Computed volume per atom and density for crystals that contain germanium

We calculated the volume per atom and density of 12 crystals that contain germanium with PBEsol, running the calculations in VASP. The table gathers the results. Note the difference in origin: the mean atomic mass follows from the formula, not from the calculations.

```json
[
  {"crystal": "Si4Ge3Sn5 (P3m1)", "volume per atom (Å³)": 26.23, "density (g/cm³)": 4.87, "mean atomic mass (u)": 76.98},
  {"crystal": "SiGe3 (C2/m)", "volume per atom (Å³)": 21.98, "density (g/cm³)": 4.65, "mean atomic mass (u)": 61.49},
  {"crystal": "GeSn3C2 (P6_3mc)", "volume per atom (Å³)": 19.54, "density (g/cm³)": 6.41, "mean atomic mass (u)": 75.46},
  {"crystal": "LaIr3SiGe (P-6m2)", "volume per atom (Å³)": 17.01, "density (g/cm³)": 13.28, "mean atomic mass (u)": 136.05},
  {"crystal": "HfTiGe2 (P2_1/m)", "volume per atom (Å³)": 16.77, "density (g/cm³)": 9.20, "mean atomic mass (u)": 92.90},
  {"crystal": "ZrHfTi2Si4Ge4 (C222)", "volume per atom (Å³)": 15.74, "density (g/cm³)": 6.76, "mean atomic mass (u)": 64.03},
  {"crystal": "TlGe2BiN4 (I-4)", "volume per atom (Å³)": 14.73, "density (g/cm³)": 8.66, "mean atomic mass (u)": 76.83},
  {"crystal": "CaGeO3 (R-3c)", "volume per atom (Å³)": 14.19, "density (g/cm³)": 3.76, "mean atomic mass (u)": 32.14},
  {"crystal": "Si6GePb2C7 (P3m1)", "volume per atom (Å³)": 13.67, "density (g/cm³)": 5.62, "mean atomic mass (u)": 46.23},
  {"crystal": "Ti5GeSnC5 (Cm)", "volume per atom (Å³)": 11.66, "density (g/cm³)": 5.82, "mean atomic mass (u)": 40.89},
  {"crystal": "Co2Ni2Si3Ge (Amm2)", "volume per atom (Å³)": 11.47, "density (g/cm³)": 7.10, "mean atomic mass (u)": 49.02},
  {"crystal": "TaNb2GeO8 (Pmm2)", "volume per atom (Å³)": 10.50, "density (g/cm³)": 7.48, "mean atomic mass (u)": 47.28}
]
```

Sort the rows by volume per atom and the mean atomic mass mostly climbs along with it, so a larger volume per atom usually means a higher mean atomic mass. SiGe3 and HfTiGe2 run against this tendency. SiGe3 has the larger volume per atom of the two (21.98 Å³ and 16.77 Å³), while its mean atomic mass is lower (61.49 u and 92.90 u). For volume per atom, the table runs from 10.50 Å³ for TaNb2GeO8 up to 26.23 Å³ for Si4Ge3Sn5. LaIr3SiGe and HfTiGe2 have nearly the same volume per atom, 17.01 Å³ and 16.77 Å³, but clearly different mean atomic mass: 136.05 u against 92.90 u.